This table brings together the minimum direct gap, minimum optical phonon frequency and birefringence of 6 crystals of four elements. The numbers come from calculations with PBE in VASP 6.6.1.

| crystal | minimum direct gap (eV) | min. optical phonon at Γ (cm⁻¹) | birefringence, extraordinary less ordinary index |
|---|---|---|---|
| Ba2CaMoO6 (Fm-3m) | 2.2 | −94 | 0.000 |
| MgTaNbO6 (P4_2nm) | 2.5 | −56 | 0.108 |
| Hf2SiSnO8 (I-4m2) | 3.3 | 30 | 0.132 |
| LiInTl2F6 (Fm-3m) | 4.0 | 46 | 0.000 |
| MgCdC2O6 (R-3) | 4.3 | 132 | −0.231 |
| ZrHfSi2O8 (I-4m2) | 5.0 | 141 | 0.060 |

ZrHfSi2O8 stands out with the largest minimum direct gap in the table (5.0 eV), and Ba2CaMoO6 has the smallest minimum direct gap (2.2 eV). Every crystal holds the same place whether the table is sorted by minimum optical phonon frequency or by minimum direct gap.

If a phonon frequency in this table is negative, read it as imaginary. In that case the structure is not stable as it stands.